Calculated mean nearest-neighbour distance, density and minimum direct gap of crystals that contain tellurium

Below are 7 crystals that contain tellurium with their mean nearest-neighbour distance, density and minimum direct gap, as calculated in VASP 6.6.1 with r2SCAN. The mean atomic mass column is taken from the formula rather than from the calculations.

| crystal | mean atomic mass (u) | mean nearest-neighbour distance (Å) | density (g/cm³) | minimum direct gap (eV) |
|---|---|---|---|---|
| Zn2TeS (R3m) | 72.60 | 2.4163 | 5.03 | 0.78 |
| LaScCu2Te2O2 (P4mm) | 74.77 | 2.4272 | 6.62 | 1.20 |
| Cd6TeSe2S3 (Cm) | 88.02 | 2.6025 | 5.20 | 0.93 |
| CaCu2GeTe4 (I-4) | 93.77 | 2.6601 | 5.06 | 0.21 |
| GeTe (rock salt) | 100.11 | 2.9859 | 6.25 | 0.19 |
| Ag2Te (Cmcm) | 114.45 | 2.7108 | 7.11 | 0.59 |
| Cd2HgTe3 (P3m1) | 134.70 | 2.8407 | 6.33 | 0.39 |

The largest mean nearest-neighbour distance in the table belongs to GeTe (2.9859 Å), the smallest mean nearest-neighbour distance to Zn2TeS (2.4163 Å). There is a rough trend that the mean atomic mass is higher where the mean nearest-neighbour distance is larger. GeTe and Ag2Te go the other way. Although the mean nearest-neighbour distance of GeTe (2.9859 Å) is larger than that of Ag2Te (2.7108 Å), the mean atomic mass of GeTe (100.11 u) is lower than that of Ag2Te (114.45 u).